## Crystals that contain iron, volume per atom and maximum atomic spin moment

Table of volume per atom and maximum atomic spin moment, calculated with PBE+U in VASP, covering 14 crystals that contain iron.

| crystal | volume per atom (Å³) | max. spin moment of an atom (μB) |
|---|---|---|
| K2Nb4Fe2O13 (C2/m) | 14.75 | 3.74 |
| Rb2CdFeF6 (P4/mmm) | 16.83 | 3.77 |
| CsInFeF6 (Imma) | 18.56 | 3.78 |
| Ba2Fe2NiO6 (Cmce) | 15.43 | 4.09 |
| RbFeO2 (Pna2_1) | 18.05 | 4.11 |
| K9TiFe2F18 (P-3m1) | 19.27 | 4.14 |
| Ba2LaFe3O7 (Fmmm) | 14.88 | 4.15 |
| Ba2YFe3O7 (C2/m) | 14.33 | 4.16 |
| Li5Mn2Fe5O12 (C2) | 9.54 | 4.25 |
| Li3Fe4NiO8 (C2/m) | 9.45 | 4.27 |
| MgFeCuF6 (P321) | 12.04 | 4.33 |
| LiFeNiF6 (P321) | 11.19 | 4.42 |
| MgFeF5 (C2/c) | 12.75 | 4.44 |
| Mn2FeWO6 (R3) | 11.83 | 4.59 |

The volume per atom broadly runs against the maximum atomic spin moment: a larger maximum atomic spin moment usually comes with a smaller volume per atom. Against the trend, K9TiFe2F18 has a volume per atom of 19.27 Å³, larger than the 14.75 Å³ of K2Nb4Fe2O13, even though its maximum atomic spin moment of 4.14 μB is larger than the 3.74 μB of K2Nb4Fe2O13. Mn2FeWO6 has the largest maximum atomic spin moment, at 4.59 μB. K2Nb4Fe2O13 has the smallest, at 3.74 μB.